Below are 12 films with (110) faces with their electron affinity, ionisation energy and minimum direct gap. The values come from PBE calculations in VASP. The geometries used here come from relaxations with r2SCAN.

```
crystal	crystal structure	film	electron affinity (eV)	ionisation energy (eV)	minimum direct gap (eV)
InN(110)	zinc blende	10.6 Å	4.7	5.1	0.44
CdGeAs2(110)	I-42d	16.8 Å	4.4	4.9	0.54
AlCuS2(110)	I-42d	5.6 Å	4.5	5.7	1.38
GaCuS2(110)	I-42d	11.3 Å	3.9	5.3	1.39
TiO2(110)	P4_2/mnm	16.2 Å	5.6	7.2	1.67
SnPbO3(110)	Cmcm	12.4 Å	3.6	5.4	1.79
GeO2(110)	rutile	6.3 Å	6.0	8.0	2.05
Ba2CaMoO6(110)	Fm-3m	11.8 Å	2.8	4.9	2.21
Cs2NaInCl6(110)	Fm-3m	14.8 Å	3.9	6.8	2.90
ZrSiO4(110)	I4_1/amd	4.7 Å	3.8	7.7	3.99
LiCl(110)	rock salt	3.6 Å	1.8	7.0	5.25
SiO2(110)	C222_1	4.3 Å	2.7	8.4	5.63
```

Where the electron affinity is larger, the minimum direct gap is mostly smaller. GeO2(110) and CdGeAs2(110) go against this: GeO2(110) has the larger electron affinity (6.0 eV against 4.4 eV), yet its minimum direct gap is larger (2.05 eV against 0.54 eV).